# Calculated band gap and ionisation energy of films that contain silicon

This table holds the band gap and ionisation energy for 8 films that contain silicon. None of it is measured: the numbers were computed with PBE+D3(BJ), using CP2K.

| crystal | crystal structure | film | band gap (eV) | ionisation energy (eV) |
|---|---|---|---|---|
| Si2GeC(11-20) | R3m | 3.5 Å | 0.834 | 4.89 |
| Ga2SiGeO7(010) | Cm | 12.2 Å | 1.979 | 7.38 |
| SiC(110) | zinc blende | 7.7 Å, H-capped | 2.254 | 5.12 |
| In2Si2O7(110) | C2/m | 10.3 Å | 2.074 | 7.39 |
| Si3N4(0001) | P6_3/m | 4.4 Å | 1.365 | 6.02 |
| CdSiAs2(11-20) | R3m | 4.1 Å | 1.095 | 5.29 |
| SiGeC(010) | Imm2 | 3.4 Å | 0.234 | 3.86 |
| SiO2(110) | rutile | 14.8 Å | 3.755 | 8.02 |

Of all the entries, SiO2(110) has the highest ionisation energy, at 8.02 eV, and SiGeC(010) has the lowest, at 3.86 eV. On the whole, the ionisation energy goes up as the band gap goes up. Expect some exceptions. For SiC(110) and Ga2SiGeO7(010) the rule breaks down. The band gap is 2.254 eV for SiC(110) and 1.979 eV for Ga2SiGeO7(010), while the ionisation energy is 5.12 eV for SiC(110) and 7.38 eV for Ga2SiGeO7(010), so the ionisation energy of SiC(110) is lower. Averaged over the 3 crystals that contain oxygen, the ionisation energy is 7.60 eV, compared with 5.04 eV for the remaining ones.